Calculated values of the density of states near the Fermi level and surface energy are given below for 10 films that contain nickel. They were obtained with PBE, using Quantum ESPRESSO 7.5.

<table>
<tr><th>crystal</th><th>crystal structure</th><th>film</th><th>DOS within 0.2 eV of the Fermi level (states/eV per atom)</th><th>surface energy (J/m²)</th></tr>
<tr><td>CoNiRuSi6(100)</td><td>Imm2</td><td>7.6 Å</td><td>0.49</td><td>1.450</td></tr>
<tr><td>Ni2Cu5(11-20)</td><td>R-3m</td><td>6.3 Å</td><td>0.74</td><td>1.787</td></tr>
<tr><td>TaNi3(100)</td><td>Pmmn</td><td>6.4 Å</td><td>0.46</td><td>2.208</td></tr>
<tr><td>ZrNiSi2(010)</td><td>Pmn2_1</td><td>11.4 Å</td><td>0.50</td><td>2.044</td></tr>
<tr><td>TaAl2Ni(100)</td><td>I-4m2</td><td>7.6 Å</td><td>0.82</td><td>1.866</td></tr>
<tr><td>NiB(001)</td><td>Cmcm</td><td>7.5 Å</td><td>0.37</td><td>2.518</td></tr>
<tr><td>NiPtSi2(010)</td><td>Pmc2_1</td><td>17.6 Å</td><td>0.44</td><td>1.975</td></tr>
<tr><td>NiCu2(100)</td><td>C2/m</td><td>15.2 Å</td><td>0.87</td><td>1.990</td></tr>
<tr><td>Ni3Pd2PtSi3(010)</td><td>Amm2</td><td>21.3 Å</td><td>0.29</td><td>1.653</td></tr>
<tr><td>Fe3Ni2(110)</td><td>I4/mmm</td><td>5.3 Å</td><td>1.07</td><td>2.375</td></tr>
</table>

The highest density of states near the Fermi level in the table is found for Fe3Ni2(110) (1.07 states/eV per atom), and the lowest density of states near the Fermi level for Ni3Pd2PtSi3(010) (0.29 states/eV per atom). When the entries are compared, no systematic connection is found between the surface energy and the density of states near the Fermi level.